Minimum direct gap, ionisation energy and electron affinity across films that contain cadmium

PBEsol calculations in GPAW gave the minimum direct gap, ionisation energy and electron affinity listed here for 8 films that contain cadmium.

| crystal | crystal structure | film | minimum direct gap (eV) | ionisation energy (eV) | electron affinity (eV) |
|---|---|---|---|---|---|
| CaCdS2O8(010) | Amm2 | 3.5 Å | 3.3 | 7.306 | 4.09 |
| Rb2CdCl4(100) | I4/mmm | 10.4 Å | 3.6 | 6.242 | 3.00 |
| Zn2CdHgS4(010) | Cm | 3.9 Å | 2.4 | 6.173 | 3.77 |
| MgCdTeS(11-20) | R3m | 4.3 Å | 2.5 | 6.030 | 3.49 |
| AlCdAsSe(11-20) | R3m | 4.1 Å | 2.2 | 5.809 | 3.56 |
| CdSe(10-10) | wurtzite | 7.4 Å | 1.3 | 5.687 | 4.38 |
| Cd5S3O2(110) | – | 10 Å, O at the surface | 0.7 | 5.441 | 4.73 |
| ZnCdTeSe(11-20) | R3m | 6.4 Å | 1.6 | 5.431 | 3.87 |

Rb2CdCl4(100) tops the table in minimum direct gap with 3.6 eV, while Cd5S3O2(110) is at the bottom with 0.7 eV. Where the ionisation energy is higher, the minimum direct gap is usually larger too.

Compare CaCdS2O8(010) and Rb2CdCl4(100): the ionisation energy of CaCdS2O8(010) is higher (7.306 eV against 6.242 eV), but its minimum direct gap is smaller (3.3 eV against 3.6 eV). Rb2CdCl4(100) and Zn2CdHgS4(010) have nearly the same ionisation energy (6.242 eV and 6.173 eV) but clearly different minimum direct gap: 3.6 eV against 2.4 eV.